Calculations with PBE in VASP give the net spin moment per atom and density listed below for 20 crystals that contain lead.

| crystal | structure | net moment per atom (μB) | density (g/cm³) |
|---|---|---|---|
| Fe3SnPb | R-3m | 1.281 | 9.6 |
| Mn2GaAg4Pb | R-3m | 1.046 | 9.2 |
| MnPbO4 | Cmmm | 0.500 | 7.5 |
| Na2CoPbO4 | C2/m | 0.379 | 6.2 |
| Cr2PbAs2H2O10 | C2/m | 0.353 | 5.2 |
| CaRu2PbO6 | I-42m | 0.333 | 7.4 |
| CoPb2TeO6 | Fm-3m | 0.300 | 8.8 |
| SrNbCrPbO6 | F-43m | 0.300 | 7.0 |
| CaNbCrPbO6 | F-43m | 0.300 | 6.5 |
| Ba2RuPbO6 | P4/mmm | 0.291 | 7.3 |
| Ru4SiPb | P-6m2 | 0.239 | 11.5 |
| BaZrRuPbO6 | P4mm | 0.215 | 7.5 |
| TiCrPb2O6 | P4/mmm | 0.200 | 8.4 |
| ZrFePb2O6 | Fm-3m | 0.200 | 8.6 |
| TiRuPb2O6 | I4/m | 0.200 | 8.7 |
| HfRuPb2O6 | C2/m | 0.200 | 9.8 |
| YCoPb5 | P4/mmm | 0.117 | 10.4 |
| VPbO3 | cubic perovskite | 0.110 | 8.6 |
| CrPbO2 | P4/mmm | 0.000 | 8.4 |
| RuPbSe4 | Cmmm | 0.000 | 6.4 |

Within this table, the density and the net spin moment per atom appear to be unrelated. For the 15 crystals that contain oxygen, the net spin moment per atom averages 0.259 μB. The other crystals average 0.537 μB. PBE usually gives volumes slightly larger than measured, and hence densities slightly too low.